## Calculated volume per atom and density of crystals of space group P3m1

For 12 crystals of space group P3m1, the volume per atom and density were calculated in the unnamed code with r2SCAN, and the table collects the results. The mean atomic mass was not a calculated result but followed from the formula.

| crystal | volume per atom (Å³) | mean atomic mass (u) | density (g/cm³) |
|---|---|---|---|
| Si4Ge2SnC3 | 14.7 | 41.2 | 4.7 |
| ZnCdSe2 | 25.7 | 83.9 | 5.4 |
| SrAlGeH | 19.4 | 47.1 | 4.0 |
| CdHgTeS | 30.3 | 118.2 | 6.5 |
| Mg3Hg3SeS5 | 24.9 | 76.2 | 5.1 |
| TiGa2Ag | 17.0 | 73.8 | 7.2 |
| Ga3SbP2 | 23.0 | 65.5 | 4.7 |
| LaY2TiO6 | 13.3 | 46.1 | 5.8 |
| ZrTiNbN3 | 10.8 | 45.7 | 7.1 |
| TiSi2SnO8 | 21.3 | 29.2 | 2.3 |
| FeCoRuGe | 12.5 | 72.1 | 9.6 |
| BeCdHgSe3 | 24.9 | 93.2 | 6.2 |

Of all entries, the volume per atom was largest for CdHgTeS (30.3 Å³) and smallest for ZrTiNbN3 (10.8 Å³). On the whole, the mean atomic mass rose with the volume per atom, though not in every case.

TiSi2SnO8 and FeCoRuGe went against this. TiSi2SnO8 had the larger volume per atom, 21.3 Å³ against 12.5 Å³, but its mean atomic mass, 29.2 u, was lower than the 72.1 u of FeCoRuGe. Averaged over the 3 crystals that contain cadmium, the volume per atom was 27.0 Å³, compared with 17.4 Å³ for the others.